**Crystals that contain tantalum: formation energy and volume per atom**

Below are formation energy and volume per atom of 18 crystals that contain tantalum. None of the values is measured. They were computed in VASP with LDA. The formula determines the mean atomic mass. No calculation was involved.

```
crystal                 formation energy (eV/atom)  mean atomic mass (u)  volume per atom (Å³)
Ba4Sc2TaNbO12 (I4/mmm)                      −3.514                    55                 13.58
Ba2TaSnO6 (P4/mmm)                          −2.960                    67                 14.48
TaNbO5 (I4mm)                               −2.931                    51                 18.55
Na4TaNb3O12 (Im-3m)                         −2.878                    37                 12.03
ZrTaNbN3 (Imm2)                             −1.650                    68                 10.74
TaSN (P2_1/c)                               −1.171                    76                 13.07
TaWN2 (P-6)                                 −1.040                    98                 10.90
TaNbV2S8 (C2/m)                             −1.027                    53                 16.91
Ta2N (R-3m)                                 −1.000                   125                 12.97
Ta2Nb2AsN3 (C2)                             −0.939                    83                 12.23
Ta4Se7S (P3m1)                              −0.881                   109                 20.25
HfTa3C4 (Pmmm)                              −0.781                    96                 11.07
TaW5N6 (C2/m)                               −0.758                    99                  9.94
TaVSe5 (Pm)                                 −0.349                    90                 24.48
Ta3NbW2C6 (P-62m)                           −0.226                    90                 10.82
Ta2NbC3 (Ima2)                              −0.104                    82                 11.76
TaCuRh3W (R3m)                               0.012                   123                 14.09
Ta3Cd2 (P4/mbm)                              0.655                   154                 18.26
```

Knowing the mean atomic mass of a crystal here says little about its volume per atom. Mean volume per atom: 11.64 Å³ for the 6 crystals that contain nitrogen, 15.52 Å³ for all others. The volume per atom spans from 9.94 Å³ for TaW5N6 to 24.48 Å³ for TaVSe5.